Ionisation energy and band gap across films with (100) faces

This table holds calculated values of ionisation energy and band gap for 8 films with (100) faces. The calculations used PBE0@PBE and were run in GPAW 26.7.0. All crystals entered the calculations in structures previously relaxed with PBE.

| crystal | crystal structure | film | ionisation energy (eV) | band gap (eV) |
|---|---|---|---|---|
| AlPO4(100) | I-4 | 7.6 Å | 10.159 | 6.253 |
| SiO2(100) | I4_1/amd | 7.1 Å | 8.999 | 6.984 |
| AlGaO3(100) | C2/m | 11.8 Å | 8.572 | 5.485 |
| BeO(100) | P4_2/mnm | 4.6 Å | 8.556 | 7.680 |
| AlB2N3(100) | I-4m2 | 5.4 Å | 7.177 | 4.381 |
| Al3Ga2As2P3(100) | Imm2 | 4.0 Å | 6.520 | 3.423 |
| ZrO2(100) | P4_2/nmc | 5.4 Å | 6.518 | 5.261 |
| Cs2Se3(100) | Cmc2_1 | 8.1 Å | 5.371 | 2.703 |

BeO(100) reaches the largest band gap in the table (7.680 eV), while Cs2Se3(100) has the smallest (2.703 eV). The table shows a tendency for the ionisation energy to rise along with the band gap. BeO(100) and AlPO4(100) go against this tendency. BeO(100) has the larger band gap (7.680 eV against 6.253 eV), yet its ionisation energy, 8.556 eV, is lower than that of AlPO4(100), 10.159 eV. Crystals that contain oxygen (5 in the table) reach a mean band gap of 6.333 eV, compared with 3.502 eV for the rest.